Listed here are 7 crystals of four elements with their Young's modulus, mean nearest-neighbour distance and bulk modulus. The values come from calculations with PBE, run in CP2K 2026.2.

```
crystal             Young's modulus (GPa)  mean nearest-neighbour distance (Å)  bulk modulus (GPa)
SrCaTi2O6 (Fm-3m)                   267.6                                2.123               171.8
Ba2ZrSnO6 (P4/mmm)                  223.0                                2.284               135.6
LiTa2AgO6 (R32)                     199.1                                2.045               146.7
GaIn2Sb2As (Imm2)                    58.5                                2.666                42.1
Mg4TeSe2S (I-42m)                    42.9                                2.571                42.3
MgScS2I (I-4m2)                      32.7                                2.594                48.9
CsPbICl2 (P4/mmm)                    22.2                                3.197                18.8
```

In this set the mean nearest-neighbour distance is largest for CsPbICl2 (3.197 Å) and smallest for LiTa2AgO6 (2.045 Å). Crystals with a larger mean nearest-neighbour distance tend to have a lower bulk modulus. SrCaTi2O6 runs against this tendency: its mean nearest-neighbour distance of 2.123 Å is larger than that of LiTa2AgO6 (2.045 Å), yet its bulk modulus, 171.8 GPa, is higher than the 146.7 GPa of LiTa2AgO6.

Not all of these crystals need exist outside of calculations, since calculations of this kind do not show whether they can be made.